# Table of ionisation energy and minimum direct gap for sheets that contain tellurium

For 9 sheets that contain tellurium, the ionisation energy and minimum direct gap were calculated with r2SCAN using GPAW 26.7.0, and the results are collected in the table below. The geometries used here were obtained from an earlier relaxation with PBE+D3(BJ).

```
crystal                        form  ionisation energy (eV)  minimum direct gap (eV)
Sb2Te2Se                   3 layers                    4.66                    0.360
Sb2Te3                     2 layers                    4.69                    0.530
HfTeS           parallel, S over Te                    5.45                    0.806
Bi2Te2S                    2 layers                    5.27                    0.820
Bi2Te2Se    turned 180°, Te over Te                    5.37                    1.123
Hf3Te2SeS3                 2 layers                    5.09                    1.130
InTe                       2 layers                    5.23                    1.405
WTeS                       2 layers                    3.65                    1.778
GaTe           parallel, Te over Te                    5.28                    1.955
```

The highest ionisation energy in the table belongs to HfTeS, at 5.45 eV, and the lowest to WTeS, at 3.65 eV. There is no obvious connection between the ionisation energy and the minimum direct gap of these crystals. A near-identical ionisation energy, 5.27 eV for Bi2Te2S and 5.28 eV for GaTe, does not bring a similar minimum direct gap. The values are 0.820 eV and 1.955 eV.